## Films with (110) faces compared by surface energy and mean nearest-neighbour distance

Here 13 films with (110) faces are set side by side by their surface energy and mean nearest-neighbour distance. Every value was computed with PET-OMAD-S using UPET 0.3.1.

| crystal | crystal structure | film | surface energy (J/m²) | mean nearest-neighbour distance (Å) |
|---|---|---|---|---|
| SiO2(110) | C222_1 | 13.2 Å | 1.797 | 1.59 |
| ZnSe(110) | zinc blende | 8.1 Å | 0.390 | 2.39 |
| Li2AgSn(110) | F-43m | 9.3 Å | 0.710 | 2.71 |
| V3GeN(110) | Cmcm | 5.7 Å | 2.358 | 2.01 |
| AlCu2Mo(110) | P4/mmm | 7.9 Å | 1.703 | 2.49 |
| LiCdPtSn(110) | F-43m | 6.9 Å | 0.791 | 2.76 |
| MgSe(110) | zinc blende | 16.8 Å | 0.478 | 2.54 |
| NbAlRu2(110) | Heusler | 8.7 Å | 2.665 | 2.59 |
| TiTaVC3(110) | I4mm | 4.3 Å | 1.779 | 2.03 |
| Li9Al4(110) | P-1 | 13.0 Å | 0.936 | 2.67 |
| TaNbMo2(110) | Heusler | 4.5 Å | 2.713 | 2.62 |
| CdF2(110) | fluorite | 7.7 Å | 0.585 | 2.27 |
| Cu(110) | fcc | 13.9 Å | 1.962 | 2.48 |

The mean nearest-neighbour distance spans a range from 1.59 Å for SiO2(110) up to 2.76 Å for LiCdPtSn(110). Comparing the mean nearest-neighbour distance with the surface energy reveals no obvious pattern among these crystals.